## Calculated values of densities of states near the Fermi level for crystals that contain titanium

This table collects calculated values of densities of states near the Fermi level for 14 crystals that contain titanium. The calculations used WC as implemented in Quantum ESPRESSO 7.5. The calculations start from structures relaxed with another method, PBEsol. The mean atomic mass is not a result of the calculations. It follows directly from the formula.

| crystal | structure | DOS within 0.2 eV of the Fermi level (states/eV per atom) | mean atomic mass (u) |
|---|---|---|---|
| LaTi2BiO6 | Cm | 0.218 | 54.0 |
| TiTaC2 | R-3m | 0.294 | 63.2 |
| TiTa3NbC5 | R3m | 0.294 | 74.4 |
| ZrTiN2 | Pmmn | 0.374 | 41.8 |
| ZrTiN2 | P4/mmm | 0.405 | 41.8 |
| TiTa3N2 | P3m1 | 0.414 | 103.1 |
| Ti2NbN3 | I4/mmm | 0.419 | 38.4 |
| TiW4 | R-3m | 0.439 | 156.6 |
| ZrTi2PdSi4 | Pm | 0.612 | 50.7 |
| TiNbO4 | P-4m2 | 0.704 | 34.1 |
| Ti4FeCuIr2 | R-3m | 0.768 | 86.9 |
| Ti6AuIr | Pm-3 | 1.221 | 84.5 |
| Ti3Nb3Ga2 | Pmm2 | 1.316 | 70.2 |
| Ti6CuIr | Pm-3 | 1.340 | 67.9 |

The mean atomic mass does not follow the density of states near the Fermi level in any evident way. The density of states near the Fermi level hardly separates TiTa3N2 (0.414 states/eV per atom) from Ti2NbN3 (0.419 states/eV per atom). The mean atomic mass does, with 103.1 u against 38.4 u.